# Values of distance to the site's neighbours, change in volume per atom and density of states near the Fermi level for a set of point defects in crystals that contain hafnium

For 9 point defects in crystals that contain hafnium, I calculated the distance to the site's neighbours, change in volume per atom and density of states near the Fermi level with PBEsol in VASP 6.6.1, and the results are in the table below.

\begin{tabular}{lrrrrr}
\hline
crystal & crystal structure & defect & mean distance to neighbours (Å) & change in volume (\%) & DOS within 0.4 eV of the Fermi level (states/eV per atom) \\
\hline
Hf & Cmcm & 3.12\% Zr, +0.75\% biaxial strain in the (10-10) plane & 3.14 & 0.03 & 0.9 \\
HfTiSi2 & P2\_1/m & 12.5\% Sc, −0.8\% biaxial strain in the (001) plane & 2.68 & 0.25 & 0.4 \\
ZrHf2Ta3N6 & P3m1 & S-doped, cell of 48 atoms & 2.37 & 1.96 & 0.3 \\
Hf2Ti2C3N & R3m & 16.7\% B & 2.31 & 1.36 & 0.2 \\
Hf2Ti2CN3 & P4/mmm & O-doped, cell of 32 atoms & 2.30 & 0.03 & 0.4 \\
Hf2Ta3C5 & I4/mmm & 20\% O & 2.28 & 0.17 & 0.4 \\
ZrHf7N8 & P-6m2 & 12.5\% C & 2.24 & 1.04 & 0.2 \\
HfTiN2 & P-3m1 & 11.1\% Ta & 2.23 & -0.45 & 0.4 \\
ZrHf2TiN4 & Pmmm & 25\% C & 2.22 & 2.05 & 0.3 \\
\hline
\end{tabular}

ZrHf2TiN4 with 25% C has the largest change in volume per atom in the table, at 2.05 %, and HfTiN2 with 11.1% Ta the smallest, at -0.45 %. Where the change in volume per atom is larger, the density of states near the Fermi level tends to be lower. Against this, S-doped ZrHf2Ta3N6 has a larger change in volume per atom than ZrHf7N8 with 12.5% C (1.96 % against 1.04 %), while its density of states near the Fermi level is higher: 0.3 states/eV per atom against 0.2 states/eV per atom. ZrHf2TiN4 with 25% C and Hf2Ti2C3N with 16.7% B are another exception: ZrHf2TiN4 with 25% C has the larger change in volume per atom (2.05 % against 1.36 %), yet its density of states near the Fermi level is higher than that of Hf2Ti2C3N with 16.7% B (0.3 states/eV per atom against 0.2 states/eV per atom).